## Computed values of Poisson's ratio, minimum optical phonon frequency and shear modulus for crystals that contain phosphorus

The table below lists the Poisson's ratio, minimum optical phonon frequency and shear modulus of 10 crystals that contain phosphorus, as calculated with PBE+D3(BJ) in VASP.

| crystal | structure | Poisson's ratio | min. optical phonon at Γ (cm⁻¹) | shear modulus (GPa) |
|---|---|---|---|---|
| AsPSe3 | C2/m | 0.184 | 57.06 | 27 |
| ZrPI | P3m1 | 0.203 | 94.21 | 24 |
| WPBr | R3m | 0.204 | 153.38 | 51 |
| B2PN | Cm | 0.258 | 279.54 | 111 |
| InP | wurtzite | 0.294 | 50.59 | 31 |
| PtPBr | P3m1 | 0.302 | 108.20 | 16 |
| Mg2PI | R3m | 0.338 | 49.52 | 10 |
| Mg2PBr | R3m | 0.341 | 55.75 | 11 |
| Mg2PCl | R3m | 0.348 | 69.35 | 12 |
| HgPBr | Cm | 0.393 | 42.09 | 7 |

The Poisson's ratio ranges from 0.184 for AsPSe3 to 0.393 for HgPBr. A higher Poisson's ratio is usually accompanied by a lower shear modulus in this table. An exception is B2PN compared with AsPSe3. Its Poisson's ratio is higher: 0.258 versus 0.184. Its shear modulus is higher: 111 GPa versus 27 GPa. The 3 crystals that contain magnesium have a mean Poisson's ratio of 0.342, compared with 0.263 for the others.